The table lists the minimum direct gaps of 8 crystals that contain lithium. The values were calculated with revPBE in Quantum ESPRESSO. Keep in mind where the structures come from. They were relaxed earlier with PBEsol. The mean atomic mass comes straight from the formula. It is not an output of the calculations.

```
crystal             mean atomic mass (u)  minimum direct gap (eV)
LiPN2 (I-42d)                       16.5                      4.8
NaLiAl2O4 (C2/m)                    18.5                      5.8
SrLi4N2 (I4_1/amd)                  20.5                      1.3
CaLiSnHO4 (P2_1)                    28.8                      2.9
Li4YTaO6 (C2)                       32.8                      4.1
Li2TaNbO6 (R-3)                     38.4                      3.1
LiNbS3 (R3c)                        39.2                      0.7
LiAg7O4 (C2/m)                      68.8                      0.6
```

Now compare mean atomic mass and minimum direct gap. Crystals with a higher mean atomic mass mostly have a smaller minimum direct gap. This is a tendency, not a strict rule. Not every pair follows the trend. For Li4YTaO6 the mean atomic mass is 32.8 u and the minimum direct gap is 4.1 eV. For SrLi4N2 they are 20.5 u and 1.3 eV. So Li4YTaO6 has the higher mean atomic mass, but its minimum direct gap is larger. In this set, NaLiAl2O4 has the largest minimum direct gap: 5.8 eV. LiAg7O4 lies at the other end, with 0.6 eV.